Table of maximum shift of a host atom, defect formation energy and outward shift of the neighbours, calculated with PET-MAD-S 1.6+D3(BJ) in UPET, covering 6 tellurium vacancies.

```
crystal      crystal structure                                                defect  max. shift of a host atom (Å)  defect formation energy (eV)  mean outward shift of neighbours (Å)
Sb4Te3S3                     –     Te vacancy (6-fold site), sheet, cell of 19 atoms                           0.89                          1.27                                -0.102
Sb2TeSe2                  R-3m                          Te vacancy, cell of 34 atoms                           0.27                          1.36                                -0.031
BiSb3Te3Se3                 Pm  Te vacancy (next to 1 Bi and 2 Sb), cell of 39 atoms                           0.64                          1.59                                -0.127
BiSbTe3                     Cm            Te vacancy (site 9 of 9), cell of 29 atoms                           0.37                          1.71                                -0.152
Bi4Te3Se3                  R3m            Te vacancy (site 1 of 3), cell of 29 atoms                           0.25                          1.86                                -0.169
Zn5CdTe6                    Cm            Te vacancy (site 5 of 6), cell of 23 atoms                           1.04                          3.23                                -0.160
```

Most crystals with a larger outward shift of the neighbours have a lower defect formation energy, but the trend is not strict. The trend fails for the Te vacancy in Sb2TeSe2 and the Te vacancy in Sb4Te3S3. Although the outward shift of the neighbours of the Te vacancy in Sb2TeSe2 is larger (-0.031 Å, against -0.102 Å), its defect formation energy is higher, at 1.36 eV against 1.27 eV. For the 3 entries that contain bismuth, the mean outward shift of the neighbours comes to -0.149 Å, against -0.098 Å for the others.

Defects are neutral. Energies refer to atoms exchanged with the pure elements.